Calculations with HSE06, carried out in the unnamed plane-wave code, yielded the electron affinity and ionisation energy of the 9 sheets that contain gallium shown in the table. Before the present calculations, all structures had been relaxed using PBEsol.

| crystal | electron affinity (eV) | ionisation energy (eV) |
|---|---|---|
| Li3AlGa2S6 | 3.83 | 7.735 |
| Li3Ga2InS6 | 4.09 | 7.661 |
| Li3ScGa2S6 | 4.07 | 7.628 |
| Li3Ga2FeS6 | 5.20 | 7.394 |
| GaInSe2 | 3.69 | 5.820 |
| AlGaIn2Se4 | 3.51 | 5.814 |
| Ga3Te2S | 3.24 | 5.673 |
| Ga6Te4SeS | 3.23 | 5.653 |
| Ga3Te2Se | 3.22 | 5.546 |

A larger electron affinity is in general accompanied by a higher ionisation energy. An exception is formed by Li3Ga2FeS6 and Li3AlGa2S6: Li3Ga2FeS6 has the larger electron affinity (5.20 eV against 3.83 eV), yet its ionisation energy is lower (7.394 eV against 7.735 eV). Among the crystals listed, Li3Ga2FeS6 has the largest electron affinity, at 5.20 eV, and Ga3Te2Se the smallest, at 3.22 eV.